We calculated the surface energy and mean nearest-neighbour distance of 10 films with (111) faces with MEAM, using LAMMPS, and collect the results here.

```
crystal,crystal structure,film,surface energy (J/m²),mean nearest-neighbour distance (Å)
W(111),bcc,4.6 Å,4.113,2.53
Mo(111),bcc,5.4 Å,2.957,2.69
Ir(111),fcc,8.8 Å,2.837,2.72
FeCo3(111),Cu3Au type,4.0 Å,2.087,2.40
Fe3Ni(111),Cu3Au type,4.1 Å,1.983,2.48
Co(111),Fd-3m,13.2 Å,1.858,2.39
CoPt3(111),Cu3Au type,8.8 Å,1.857,2.67
FePd3(111),Cu3Au type,8.8 Å,1.776,2.69
Cu3Pt(111),Cu3Au type,6.5 Å,1.386,2.58
Cu3Pd(111),Cu3Au type,8.4 Å,1.292,2.51
```

Of all the crystals listed, Ir(111) has the largest mean nearest-neighbour distance (2.72 Å) and Co(111) the smallest (2.39 Å). Sorting the crystals by surface energy does not put them in any recognizable order of mean nearest-neighbour distance.